## Calculated maximum atomic spin moment and maximum gap near the Fermi level of point defects in crystals that contain aluminium

In this section we turn to 18 point defects in crystals that contain aluminium, whose maximum atomic spin moment and maximum gap near the Fermi level were calculated with HSE06 using the unnamed plane-wave code and are set out in the table below. The geometries on which these values rest were obtained earlier by relaxation with PBEsol.

```
crystal     crystal structure                                                                       defect  max. spin moment of an atom (μB)  max. gap near the Fermi level (eV)
ScAl2GaN4                  Pm            Zr-doped, +3% biaxial strain in the (010) plane, cell of 32 atoms                              0.17                                2.80
ScAlN2                   P3m1                                                    C-doped, cell of 36 atoms                              0.45                                3.11
GaAlAs2                   R3m                                                   Ni-doped, cell of 28 atoms                              1.37                                0.69
AlIn2SbP2                Imm2                                   In vacancy (next to 4 P), cell of 29 atoms                              0.15                                0.83
LaAlO3                   R-3c                                                   Zr-doped, cell of 40 atoms                              0.39                                3.57
ScAlIn2O6                  R3                                                   Zn-doped, cell of 40 atoms                              0.15                                3.75
AlFeO3                    R32                                                   Mn-doped, cell of 40 atoms                              3.93                                1.92
Ti2AlCuO6                  R3                                            Li interstitial, cell of 41 atoms                              0.51                                1.19
ScAl3O6                    R3                                                    F-doped, cell of 40 atoms                              0.35                                6.57
AlN               zinc blende                                                    C-doped, cell of 54 atoms                              0.38                                3.27
Al2GaIn3N6                 Cm                                                    C-doped, cell of 48 atoms                              0.33                                0.52
AlPO4                     I-4  Al-on-P antisite, −1.5% biaxial strain in the (001) plane, cell of 48 atoms                              0.40                                5.15
BaTaAlPbO6              F-43m                                                    N-doped, cell of 30 atoms                              0.72                                2.48
AlGa3In2N6               P3m1                                    N vacancy (site 1 of 6), cell of 47 atoms                              0.03                                1.14
AlGaIn2N4                P2_1                                                   Fe-doped, cell of 32 atoms                              3.73                                1.92
AlInCu2O4                C2/m        In vacancy, −0.5% biaxial strain in the (001) plane, cell of 31 atoms                              0.38                                1.15
AlGa2InO6                  Cm                                                   Zn-doped, cell of 40 atoms                              0.57                                2.83
ScAl2N3                P6_3mc                                                   Hg-doped, cell of 36 atoms                              0.22                                3.12
```

No clear connection between the maximum atomic spin moment and the maximum gap near the Fermi level can be made out in this table. Among these crystals the maximum atomic spin moment is largest for Mn-doped AlFeO3, at 3.93 μB, and smallest for the N vacancy in AlGa3In2N6, at 0.03 μB.